Calculated mean nearest-neighbour distance, density of states near the Fermi level and density of crystals that contain phosphorus

For 11 crystals that contain phosphorus, the table shows mean nearest-neighbour distance, density of states near the Fermi level and density. These are results of LDA calculations run in SIESTA. Mean atomic mass is taken from the formula rather than calculated. Volumes from LDA tend to be a little smaller than measured ones. Densities are therefore slightly too high. Whether every one of these crystals can actually be made is not something these calculations reveal. Some are known only on paper.

```
crystal        structure  mean nearest-neighbour distance (Å)  mean atomic mass (u)  DOS within 0.2 eV of the Fermi level (states/eV per atom)  density (g/cm³)
Pt2P        antifluorite                                2.453                140.38                                                       0.92             15.4
BaAg2AsP            I4mm                                2.688                 91.79                                                       0.36              7.3
ZrZn4Sb2P2        P4/mmm                                2.478                 73.13                                                       0.21              5.9
NbSbP2Br2          P-6m2                                2.690                 72.74                                                       0.54              5.8
BaCo2AsP            I4mm                                2.407                 72.22                                                       0.90              6.9
BaNi2AsP            I4mm                                2.448                 72.12                                                       0.73              6.7
Ti2Pb2P3F3          Pmmm                                2.312                 66.00                                                       0.50              6.5
IrP4                Immm                                2.351                 63.22                                                       0.26              7.1
Sb2POF            P4/nmm                                2.426                 61.90                                                       0.14              6.1
InP2BrO4          P4/mmm                                2.126                 40.08                                                       0.10              5.3
NiP4C3             I-42m                                1.904                 27.33                                                       0.03              4.1
```

NbSbP2Br2 has the largest mean nearest-neighbour distance in the table, at 2.690 Å, and NiP4C3 the smallest, at 1.904 Å. A larger mean nearest-neighbour distance tends to go with a higher mean atomic mass, though not in every case. NbSbP2Br2 and Pt2P are an exception. The mean nearest-neighbour distance of NbSbP2Br2, 2.690 Å, exceeds that of Pt2P, 2.453 Å, yet the mean atomic mass of NbSbP2Br2 is lower: 72.74 u against 140.38 u. Pt2P and BaNi2AsP have nearly the same mean nearest-neighbour distance (2.453 Å and 2.448 Å) but clearly different mean atomic mass: 140.38 u against 72.12 u.